The table lists the density, volume per atom and density of states near the Fermi level of 7 crystals that contain palladium, calculated with PBEsol in GPAW.

| crystal | structure | density (g/cm³) | volume per atom (Å³) | DOS within 0.2 eV of the Fermi level (states/eV per atom) |
|---|---|---|---|---|
| AuPd3Sn2 | P-3m1 | 12.3 | 16.995 | 0.4 |
| CuAgPdBi | P3m1 | 11.0 | 18.413 | 0.4 |
| CoNiPd2Ge2 | P-6m2 | 10.2 | 12.945 | 0.6 |
| PdPt2RuSi4 | Pm | 10.2 | 14.506 | 0.3 |
| Ni3Pd3Si2Ge | P-6 | 9.1 | 12.642 | 0.2 |
| Ni3Pd2RuSi3 | Amm2 | 8.7 | 12.220 | 0.5 |
| MgPdBi | half-Heusler | 8.5 | 22.155 | 0.4 |

Knowing the volume per atom of a crystal in this table says little about its density of states near the Fermi level. Of the crystals listed, 3 contain silicon. Their mean density of states near the Fermi level is 0.3 states/eV per atom, while that of the others is 0.5 states/eV per atom.